### Crystals that contain oxygen and their minimum direct gap, volume per atom and formation energy

Here are 9 crystals that contain oxygen. The columns show minimum direct gap, volume per atom and formation energy. These are calculated values. The method is LDA, and the program is SIESTA. The mean atomic mass comes straight from the chemical formula. It is not part of the calculations. These calculations do not show whether every crystal here can be made. Some exist only on paper.

| crystal | structure | minimum direct gap (eV) | volume per atom (Å³) | mean atomic mass (u) | formation energy (eV/atom) |
|---|---|---|---|---|---|
| YSc2InO6 | R3 | 3.587 | 12.203 | 39 | −3.477 |
| CaSO4 | P6_222 | 6.089 | 13.933 | 23 | −2.645 |
| WGeO5 | I4mm | 2.041 | 16.033 | 48 | −1.931 |
| Na2TaNbO6 | P4/mmm | 1.903 | 12.019 | 42 | −2.974 |
| ZrPbSeO2 | P4/mmm | 1.071 | 18.218 | 82 | −2.103 |
| Ga3In3WO12 | R3 | 2.414 | 11.122 | 49 | −2.124 |
| Nb2O5 | Pmm2 | 1.976 | 12.112 | 38 | −3.025 |
| Sr4As2O | I4/mmm | 1.172 | 25.961 | 74 | −1.891 |
| NbBO4 | I4_1/amd | 2.736 | 8.675 | 28 | −3.156 |

Sr4As2O has the largest volume per atom in the table, at 25.961 Å³. NbBO4 has the smallest, at 8.675 Å³. There is a trend here. Where the volume per atom is larger, the formation energy is mostly higher as well. Not every pair fits. YSc2InO6 has the larger volume per atom, 12.203 Å³ compared with 11.122 Å³ for Ga3In3WO12. Its formation energy, −3.477 eV/atom, is lower than the −2.124 eV/atom of Ga3In3WO12.